The table below lists the densities of states near the Fermi level of 20 crystals of four elements, calculated with rSCAN in GPAW 26.7.0. Prior to these calculations, all structures were relaxed with PBE. The column for mean atomic mass is computed from the formula of each crystal and is independent of the method used.

| crystal | structure | mean atomic mass (u) | DOS within 0.2 eV of the Fermi level (states/eV per atom) |
|---|---|---|---|
| ZrTiSi2Ge2 | F222 | 57 | 0.34 |
| ZrTi3Si2Ge2 | Pmmm | 55 | 0.52 |
| AlInBiP | P3m1 | 95 | 0.20 |
| In2NiCu2Ag | P-6m2 | 87 | 0.31 |
| CuAuSi4Sn4 | C2 | 85 | 0.29 |
| AlNiPtAs | Pmn2_1 | 89 | 0.30 |
| FeCoNi2B4 | Pmm2 | 34 | 0.34 |
| Cu2GeBiP | P4mm | 88 | 0.32 |
| AlGaAsN | P3m1 | 46 | 0.12 |
| AlPtIrAs | Pmn2_1 | 122 | 0.23 |
| Ti3NbSi2Ge2 | Pmmm | 55 | 0.54 |
| FeNiPtRe | Pmmm | 124 | 1.00 |
| Zn3Cd3Te2C2 | Cmm2 | 81 | 0.21 |
| Cd4CuAuSn4 | C2 | 118 | 0.43 |
| SnGeSiC | R3m | 58 | 0.03 |
| Cu2GeAsP | P4mm | 61 | 0.32 |
| AlGaSbP | R3m | 62 | 0.02 |
| TiTaSiGe | Pmmm | 82 | 0.43 |
| MgCuBiBr | P4/mmm | 94 | 0.54 |
| Mn3CuAu2Sn2 | Amm2 | 107 | 0.54 |

In this table, the mean atomic mass shows no clear dependence on the density of states near the Fermi level. The highest density of states near the Fermi level in the table belongs to FeNiPtRe (1.00 states/eV per atom), the lowest to AlGaSbP (0.02 states/eV per atom).